Listed here are 8 crystals that contain aluminium together with their minimum direct gap and effective electron mass. The values come from r2SCAN calculations run in GPAW. The crystal structures had been relaxed with LDA before these calculations. Unlike the other columns, the mean atomic mass is taken from the formula, not calculated. Some of these crystals exist only on paper, and calculations of this kind do not show which of them can be made.

| crystal | structure | mean atomic mass (u) | minimum direct gap (eV) | electron mass (mₑ) |
|---|---|---|---|---|
| Al2In2SbAs3 | Pm | 78.77 | 0.976 | 0.1 |
| Al3In3As5P | P3m1 | 69.25 | 1.164 | 0.1 |
| LuAlGa2S6 | R3 | 53.38 | 1.668 | 0.4 |
| AlCdS2Cl | P2/m | 47.79 | 2.322 | 0.3 |
| AlGaIn2O6 | R3 | 42.23 | 3.220 | 0.3 |
| ScAlGa2S6 | R3 | 40.37 | 1.561 | 0.4 |
| NaAlSeS | R3m | 40.25 | 3.087 | 0.4 |
| AlGaO3 | R3c | 28.94 | 5.084 | 0.4 |

Of all entries, Al2In2SbAs3 shows the smallest minimum direct gap, 0.976 eV, while AlGaO3 shows the largest, 5.084 eV. On the whole, the mean atomic mass and the minimum direct gap move in opposite directions: a higher mean atomic mass mostly goes with a smaller minimum direct gap. One exception is AlCdS2Cl. Its mean atomic mass of 47.79 u is higher than the 40.37 u of ScAlGa2S6, but its minimum direct gap, 2.322 eV, is larger than that of ScAlGa2S6, 1.561 eV.